Maximum atomic spin moment, density of states near the Fermi level, surface energy and work function of films with (100) faces: calculated values

For 9 films with (100) faces, the maximum atomic spin moment, density of states near the Fermi level, surface energy and work function were calculated with PBE, using Quantum ESPRESSO. The results are collected in the following table.

```
crystal        crystal structure    film  max. spin moment of an atom (μB)  DOS within 0.2 eV of the Fermi level (states/eV per atom)  surface energy (J/m²)  work function (eV)
CaCo2As2(100)             I4/mmm   8.0 Å                             0.001                                                       0.65                   1.02               4.231
MnCoAs2(100)              Pmn2_1   6.9 Å                             3.160                                                       0.60                   1.09               4.686
FeNi4(100)                  C2/m   7.2 Å                             2.879                                                       1.43                   2.28               4.764
MnFeNi2(100)               I-4m2   5.3 Å                             3.668                                                       1.03                   2.12               4.449
FeNi2(100)                I4/mmm   5.0 Å                             2.895                                                       1.38                   2.41               4.378
FeNi(100)                   C2/m   4.1 Å                             2.793                                                       1.14                   2.02               4.739
NbVO4(100)               P-42_1m   4.7 Å                             1.359                                                       0.44                   0.85               5.164
Mn2Al5(100)               P4/mbm  13.2 Å                             2.893                                                       0.53                   1.61               4.119
MnGeSn(100)               P4/nmm   8.6 Å                             2.636                                                       0.70                   0.63               4.365
```

The values of the surface energy spanned the range between MnGeSn(100), with 0.63 J/m², and FeNi2(100), with 2.41 J/m². In most cases, a crystal with a higher density of states near the Fermi level than another also had a higher surface energy.

This did not hold for MnGeSn(100) and Mn2Al5(100). The density of states near the Fermi level of MnGeSn(100) was higher (0.70 states/eV per atom against 0.53 states/eV per atom), while its surface energy was lower (0.63 J/m² against 1.61 J/m²). For the 4 crystals that contain nickel, the mean surface energy was 2.21 J/m². For the rest of the table it was 1.04 J/m².